For 6 crystals of space group P-42m, the table gives lattice parameter a, minimum direct gap and elastic constant C44. The values come from r2SCAN calculations that I run in the unnamed plane-wave code.

| crystal | a (Å) | minimum direct gap (eV) | C44 (GPa) |
|---|---|---|---|
| Al2HgTe4 | 5.9989 | 1.190 | 20.3 |
| CaAl2Te4 | 5.9817 | 1.873 | 0.1 |
| Al2CdTe4 | 6.0031 | 1.969 | 20.5 |
| ScAlIn2N4 | 4.8340 | 1.976 | 91.6 |
| ZnAl2Te4 | 5.9453 | 2.009 | 29.5 |
| ScAlGa2N4 | 4.5826 | 3.362 | 114.2 |

The minimum direct gap ranges from 1.190 eV for Al2HgTe4 up to 3.362 eV for ScAlGa2N4. As a rule, though not a strict one, a crystal with a larger minimum direct gap also has a higher elastic constant C44. Compare CaAl2Te4 with Al2HgTe4. The minimum direct gap is 1.873 eV for CaAl2Te4 and 1.190 eV for Al2HgTe4. The elastic constant C44 is 0.1 GPa and 20.3 GPa. So CaAl2Te4 has the larger minimum direct gap and yet the lower elastic constant C44.